**Selected films with (11-20) faces that contain nitrogen and their calculated work function and density of states near the Fermi level**

For 8 films with (11-20) faces that contain nitrogen, the work function and density of states near the Fermi level given here were obtained from calculations with LDA, performed in the unnamed code.

| crystal | crystal structure | film | work function (eV) | DOS within 0.2 eV of the Fermi level (states/eV per atom) |
|---|---|---|---|---|
| MnMoN2(11-20) | P6_3/mmc | 4.2 Å | 4.57 | 0.774 |
| HfWN2(11-20) | P-6m2 | 4.4 Å | 4.27 | 0.765 |
| VMoN2(11-20) | P6_3/mmc | 6.9 Å | 4.24 | 0.611 |
| MoN(11-20) | P6_3/mmc | 7.0 Å | 4.53 | 0.597 |
| TiMo3C2N2(11-20) | P-3m1 | 7.1 Å | 4.19 | 0.578 |
| HfTiTaN3(11-20) | P3m1 | 4.6 Å | 3.99 | 0.575 |
| WMoN2(11-20) | P3m1 | 7.0 Å | 4.71 | 0.566 |
| NbN(11-20) | WC type | 7.3 Å | 4.30 | 0.556 |

No evident connection between the work function and the density of states near the Fermi level can be discerned in these data. Among the crystals in the table, MnMoN2(11-20) has the highest density of states near the Fermi level, at 0.774 states/eV per atom, and NbN(11-20) has the lowest density of states near the Fermi level, at 0.556 states/eV per atom.